Calculated maximum atomic spin moments of crystals of three elements

Here the calculated maximum atomic spin moments are shown for 10 crystals of three elements. The values come from WC calculations carried out in Quantum ESPRESSO 7.5. Before these calculations, the structures had been relaxed with a different method, PBE. The mean atomic mass is taken from the formula of each crystal and does not come from the calculations.

```
crystal  structure  mean atomic mass (u)  max. spin moment of an atom (μB)
MnNiO3         R-3                  32.3                             2.576
CoNiGe        P3m1                  63.4                             0.511
ScFeO3         R3c                  29.8                             3.695
Li2CuO2       Immm                  21.9                             0.000
MnFeNi2       Pmmm                  57.0                             3.084
MnCoO3         R-3                  32.4                             2.508
Ti3VO8        Immm                  26.9                             0.700
Fe5NiO8      F-43m                  33.3                             3.388
MgMnO2        P3m1                  27.8                             3.918
VWN2        P4/mmm                  65.7                             0.959
```

At 3.918 μB, the maximum atomic spin moment of MgMnO2 is the largest in this set, while Li2CuO2 has the smallest maximum atomic spin moment, 0.000 μB. For these crystals, the mean atomic mass does not follow the maximum atomic spin moment in any clear way.